Calculated with LDA in VASP, the formation energy and density of 15 crystals that contain tantalum are summarized in the following table. From the formula alone, the mean atomic mass is fixed, so it is not a computed result.

```
crystal                    formation energy (eV/atom)  density (g/cm³)  mean atomic mass (u)
Hf4Ta3 (Imm2)                                    0.18            15.53                179.54
TaW5 (P2/m)                                     -0.06            19.33                183.36
TaAlAgIr (F-43m)                                -0.29            13.70                127.01
TaReWAsP2 (Cm)                                  -0.39            12.80                114.64
Ta3SiB2 (P-3m1)                                 -0.49            12.39                 98.76
TaWCN (Pmn2_1)                                  -0.83            15.61                 97.70
Ti2Ta2P3N (I4/mmm)                              -0.90             8.27                 70.57
TaMoSe2S2 (P3m1)                                -0.93             7.29                 83.16
TaS (NiAs type)                                 -0.97            11.95                106.50
TaMoN (P4/nmm)                                  -1.05            13.44                 96.97
HfTaCrN3 (P3m1)                                 -1.40            12.75                 75.58
TaPbO3 (cubic perovskite)                       -2.44            11.23                 87.23
Ca2TaSbO6 (I4/m)                                -2.82             6.05                 47.89
BaCaScTaO6 (F-43m)                              -3.54             6.39                 49.93
Ba2HfTaO6 (Fm-3m)                               -3.58             8.93                 73.01
```

A higher mean atomic mass is, for most entries, accompanied by a higher formation energy. For TaPbO3 and Ti2Ta2P3N, the trend does not hold: the mean atomic mass is 87.23 u for TaPbO3 and 70.57 u for Ti2Ta2P3N, whereas the formation energy is -2.44 eV/atom and -0.90 eV/atom, respectively, so the formation energy of TaPbO3 is lower. In TaS and TaWCN we find one more exception: TaS has the higher mean atomic mass (106.50 u vs. 97.70 u), while its formation energy is lower (-0.97 eV/atom vs. -0.83 eV/atom). For the 4 entries that contain oxygen, the mean formation energy is -3.09 eV/atom, against -0.65 eV/atom for the others. Among the crystals listed, the highest formation energy is found for Hf4Ta3, at 0.18 eV/atom, while Ba2HfTaO6 has the lowest, at -3.58 eV/atom.